Comparing work function and density of states near the Fermi level across films with (001) faces that contain silver

The table lists the work function and density of states near the Fermi level of 8 films with (001) faces that contain silver. We calculate all values with PBEsol in CP2K.

| crystal | crystal structure | film | work function (eV) | DOS within 0.2 eV of the Fermi level (states/eV per atom) |
|---|---|---|---|---|
| Ca3ZnAg2(001) | – | 14 Å, Zn at the surface | 3.1 | 0.7 |
| Ca3GaAg2(001) | – | 14 Å, Ga at the surface | 3.2 | 0.6 |
| CaAg(001) | – | 14 Å, Ag at the surface | 3.1 | 0.6 |
| Ca3Ag2Au(001) | – | 14 Å, Au at the surface | 3.1 | 0.6 |
| Ag4Au3Sn8(001) | – | 10 Å, Ag at the surface | 4.3 | 0.5 |
| InCu2Ag2Sn(001) | – | 13 Å, In at the surface | 4.4 | 0.4 |
| InAg2(001) | – | 7 Å, Ag at the surface | 4.0 | 0.3 |
| Ag(001) | fcc | 12.2 Å | 4.4 | 0.3 |

Crystals with a larger work function tend to have a lower density of states near the Fermi level. The trend breaks for InCu2Ag2Sn(001) and InAg2(001). Although the work function of InCu2Ag2Sn(001) is larger (4.4 eV, compared with 4.0 eV for InAg2(001)), the density of states near the Fermi level of InCu2Ag2Sn(001) is higher (0.4 states/eV per atom, compared with 0.3 states/eV per atom).